I calculated the mean nearest-neighbour distance and elastic constant C11 of 8 crystals of the CsCl type that contain iron with PBEsol, using Quantum ESPRESSO 7.5, and the values are collected below.

| crystal | mean nearest-neighbour distance (Å) | C11 (GPa) |
|---|---|---|
| FePd | 2.6007 | 122.23 |
| FeSi | 2.3646 | 468.00 |
| TiFe | 2.5246 | 415.09 |
| AlFe | 2.4639 | 281.52 |
| FeRh | 2.5703 | 298.41 |
| VFe | 2.4586 | 288.10 |
| FePt | 2.6074 | 114.70 |
| FeCo | 2.4252 | 303.98 |

Of all entries, FePt shows the largest mean nearest-neighbour distance, at 2.6074 Å, while the smallest mean nearest-neighbour distance belongs to FeSi, at 2.3646 Å. Crystals with a higher elastic constant C11 mostly have a smaller mean nearest-neighbour distance.

Compared with VFe, TiFe has a higher elastic constant C11 (415.09 GPa against 288.10 GPa) and still a mean nearest-neighbour distance that is larger (2.5246 Å against 2.4586 Å). I also see the tendency broken for FeRh against AlFe. With 298.41 GPa, FeRh has a higher elastic constant C11 than AlFe (281.52 GPa), while its mean nearest-neighbour distance (2.5703 Å) is larger than that of AlFe (2.4639 Å).